Listed below are 10 crystals of space group I422 that contain fluorine together with their formation energy, volume per atom and lattice parameter c, as calculated in VASP 6.6.1 at the PBE+U level. We include the mean atomic mass for comparison, but it is derived from the formula rather than from the calculations.

```
crystal    formation energy (eV/atom)  volume per atom (Å³)  mean atomic mass (u)   c (Å)
BaFe2F8                        -2.918                 16.27                 36.45  12.469
BaCr2F8                        -3.143                 15.40                 35.76  12.487
KTbCo2F8                       -3.137                 14.69                 38.99  10.529
KLuMn2F8                       -3.455                 14.39                 39.66  10.583
NaLaCo2F8                      -3.133                 13.89                 35.98  10.870
SrLiMn2F8                      -3.171                 13.48                 29.70  10.845
NaGdCu2F8                      -2.908                 13.28                 38.28  10.451
CaCr2F8                        -3.153                 13.04                 26.91  10.898
NaLuCo2F8                      -3.151                 12.35                 38.98  10.383
MgFe2F8                        -2.757                 11.74                 26.18  10.035
```

The volume per atom ranges from 11.74 Å³ for MgFe2F8 up to 16.27 Å³ for BaFe2F8. The lattice parameter c and the volume per atom tend to rise together: a larger lattice parameter c mostly goes with a larger volume per atom. Compare CaCr2F8 with KTbCo2F8. The lattice parameter c is 10.898 Å for CaCr2F8 and 10.529 Å for KTbCo2F8, so CaCr2F8 has the larger lattice parameter c, but its volume per atom is smaller: 13.04 Å³ against 14.69 Å³.